**Films with (110) faces that contain nitrogen: surface energy, mean nearest-neighbour distance and band gap**

For 6 films with (110) faces that contain nitrogen, the table gives the surface energy, mean nearest-neighbour distance and band gap that Quantum ESPRESSO 7.5 yields at the LDA level.

```
crystal,crystal structure,film,surface energy (J/m²),mean nearest-neighbour distance (Å),band gap (eV)
Sc3AlInN5(110),I4mm,6.6 Å,1.226,2.0947,1.08
ScAlN2(110),P4/mmm,10.7 Å,1.270,2.0624,1.17
Sc2InN3(110),I4/mmm,6.7 Å,1.271,2.1811,1.36
ZrTi4N5(110),I4/mmm,4.3 Å,1.703,2.0441,0.00
HfTiN2(110),P4/mmm,4.3 Å,1.802,2.0840,0.00
HfN(110),rock salt,9.5 Å,3.204,2.1671,0.00
```

The table places HfN(110) at the top in surface energy, with 3.204 J/m², and Sc3AlInN5(110) at the bottom, with 1.226 J/m². Crystals with a higher surface energy mostly have a smaller band gap. One exception involves Sc2InN3(110) and Sc3AlInN5(110). The surface energy of Sc2InN3(110) is higher (1.271 J/m² against 1.226 J/m²), but its band gap is larger (1.36 eV against 1.08 eV). The 3 crystals that contain scandium have a mean surface energy of 1.256 J/m², the others one of 2.236 J/m².